Using VASP 6.6.1 at the PBE level, we obtain the density of states near the Fermi level, mean nearest-neighbour distance and density of 19 crystals that contain titanium, listed in the table. The column for the mean atomic mass follows from each formula and needs no calculation.

| crystal | structure | DOS within 0.2 eV of the Fermi level (states/eV per atom) | mean nearest-neighbour distance (Å) | density (g/cm³) | mean atomic mass (u) |
|---|---|---|---|---|---|
| Ti4B3C | Pm | 0.468 | 2.0453 | 4.8 | 29.5 |
| Ti2MoN3 | I4/mmm | 0.557 | 2.1232 | 6.6 | 39.0 |
| Ti2NiS4 | C2/m | 0.355 | 2.3819 | 4.2 | 40.4 |
| ZrTiC2 | P4/mmm | 0.157 | 2.2663 | 5.8 | 40.8 |
| Ti3NbSi4 | Pmmm | 0.613 | 2.6009 | 4.8 | 43.6 |
| TiNb3C2N2 | P-6m2 | 0.436 | 2.1870 | 7.3 | 47.3 |
| TiAl2Ag | Heusler | 0.864 | 2.7759 | 5.3 | 52.4 |
| ZrTi2WSi4 | Pm | 0.542 | 2.5058 | 6.5 | 60.4 |
| TiCuGe | Cmcm | 0.687 | 2.5198 | 6.9 | 61.3 |
| ZrTiMn | Imma | 0.948 | 2.6585 | 6.5 | 64.7 |
| Ti2Ni3PtSi2 | Pm | 0.473 | 2.4474 | 8.2 | 65.4 |
| ZrTiInN | P-6m2 | 0.515 | 2.3967 | 6.9 | 67.0 |
| Ti2Pd | I4/mmm | 0.660 | 2.7481 | 6.9 | 67.4 |
| TiCu2Ag | F-43m | 0.885 | 2.6681 | 8.0 | 70.7 |
| Ti5Te4 | I4/m | 0.778 | 2.8010 | 6.4 | 83.3 |
| Ti3Te4 | C2/m | 0.928 | 2.7588 | 6.4 | 93.4 |
| Ti2Ru3W | P4/mmm | 0.667 | 2.6492 | 11.0 | 97.1 |
| BaTiTe3 | P6_3/mmc | 0.432 | 2.9981 | 5.8 | 113.6 |
| TiAu | Pmma | 0.871 | 2.8336 | 11.9 | 122.4 |

The table shows a tendency for the mean atomic mass to increase with the mean nearest-neighbour distance. A comparison of TiAl2Ag and ZrTiInN runs against this tendency. TiAl2Ag has the larger mean nearest-neighbour distance of the two (2.7759 Å against 2.3967 Å), while its mean atomic mass (52.4 u) is lower than that of ZrTiInN (67.0 u). BaTiTe3 has the largest mean nearest-neighbour distance in the table (2.9981 Å), and Ti4B3C has the smallest mean nearest-neighbour distance (2.0453 Å).

With PBE, the volumes usually come out slightly large and the densities correspondingly slightly low.